# Oxygen interstitials: defect formation energy and gap between filled and empty levels

The table below gives the calculated defect formation energy and gap between filled and empty levels of 13 oxygen interstitials, obtained with PBEsol in Quantum ESPRESSO.

```
crystal     crystal structure                                                                   defect  defect formation energy (eV)  gap between filled and empty levels (eV)
Al2O3                    R-3c                                         O interstitial, cell of 41 atoms                          3.58                                       4.7
AlGaO3                    R-3                                         O interstitial, cell of 41 atoms                          3.19                                       3.5
LiBO2                   I-42d                                         O interstitial, cell of 33 atoms                          2.84                                       5.5
GaInO3                    R-3                                         O interstitial, cell of 41 atoms                          2.10                                       1.3
BaTiO3                   P4mm  O interstitial, −1% biaxial strain in the (001) plane, cell of 31 atoms                          1.79                                       1.8
ZrO2                 P4_2/nmc                                         O interstitial, cell of 49 atoms                          1.76                                       4.0
ZrHf2TiO8               I-42m                                         O interstitial, cell of 25 atoms                          1.69                                       3.1
In2CdO4                  Imma                                         O interstitial, cell of 29 atoms                          1.60                                       0.0
V2MnO6                   C2/m                                         O interstitial, cell of 28 atoms                          1.24                                       0.5
Si3Ge3N8                  P-6                                         O interstitial, cell of 29 atoms                          1.12                                       3.0
Ge6TeSe2S3               P3m1                                         O interstitial, cell of 37 atoms                         -0.57                                       0.0
Ga2InCuO4               P-6m2                                         O interstitial, cell of 33 atoms                         -0.61                                       0.0
Al3InSb4                P-43m                                         O interstitial, cell of 33 atoms                         -2.03                                       0.8
```

At the top end, the O interstitial in Al2O3 reaches a defect formation energy of 3.58 eV, and at the bottom end the O interstitial in Al3InSb4 has -2.03 eV. In most cases a crystal with a larger gap between filled and empty levels also has a higher defect formation energy. Compare the O interstitial in ZrHf2TiO8 and the O interstitial in GaInO3: 3.1 eV against 1.3 eV for the gap between filled and empty levels, but 1.69 eV against 2.10 eV for the defect formation energy, so the defect formation energy of the O interstitial in ZrHf2TiO8 is lower despite its larger gap between filled and empty levels. Splitting the table, the 10 crystals that contain oxygen give a mean defect formation energy of 1.92 eV, the remainder -0.49 eV.

Defect energies refer to neutral defects, with atoms exchanged with the pure elements.